# The density of states near the Fermi level and defect formation energy of nitrogen interstitials

For 17 nitrogen interstitials, the density of states near the Fermi level and defect formation energy were calculated with PBEsol using VASP, and the results are collected in the table below.

| crystal | crystal structure | defect | DOS within 0.4 eV of the Fermi level (states/eV per atom) | defect formation energy (eV) |
|---|---|---|---|---|
| Zr4HfN5 | I4/m | N interstitial, cell of 31 atoms | 0.274 | 2.72 |
| Nb | bcc | N interstitial, cell of 33 atoms | 1.122 | -2.89 |
| LiHg | R-3m | N interstitial, cell of 33 atoms | 0.298 | 0.62 |
| WMo3N4 | P-6m2 | N interstitial, cell of 33 atoms | 0.359 | 3.05 |
| Os | hcp | N interstitial, +1.5% biaxial strain in the (0001) plane, cell of 37 atoms | 0.581 | 2.88 |
| ThPt2Si2 | Immm | N interstitial, −1.2% biaxial strain in the (100) plane, cell of 26 atoms | 0.458 | 0.81 |
| Al3Cu2 | C2/m | N interstitial, cell of 36 atoms | 0.306 | -0.85 |
| TiTaAl6 | P4/mmm | N interstitial, cell of 33 atoms | 0.292 | -0.63 |
| Pt | fcc | N interstitial, cell of 28 atoms | 1.240 | 2.36 |
| Cu3Sn | P6_3/mmc | N interstitial, cell of 25 atoms | 0.313 | 2.30 |
| Al3NiPt | Cm | N interstitial, −0.5% biaxial strain in the (11-20) plane, cell of 31 atoms | 0.252 | 0.20 |
| SrPd2 | cubic Laves | N interstitial, cell of 25 atoms | 0.437 | 1.24 |
| Ta2NbN3 | P-62c | N interstitial, cell of 37 atoms | 0.097 | 0.76 |
| WN | P6_3/mmc | N interstitial, cell of 33 atoms | 0.337 | 5.02 |
| CsO2 | I4/mmm | N interstitial, cell of 25 atoms | 1.181 | -1.05 |
| WMo2C3 | P-6m2 | N interstitial, cell of 25 atoms | 0.187 | 3.81 |
| HfBe2 | P6/mmm | N interstitial, cell of 37 atoms | 0.522 | -2.44 |

No clear connection between the defect formation energy and the density of states near the Fermi level can be discerned in these data. The highest defect formation energy in the table belongs to the N interstitial in WN, at 5.02 eV, while the lowest is that of the N interstitial in Nb, at -2.89 eV.

Each defect is taken to be neutral, and its energy is calculated for the exchange of atoms with the pure elements.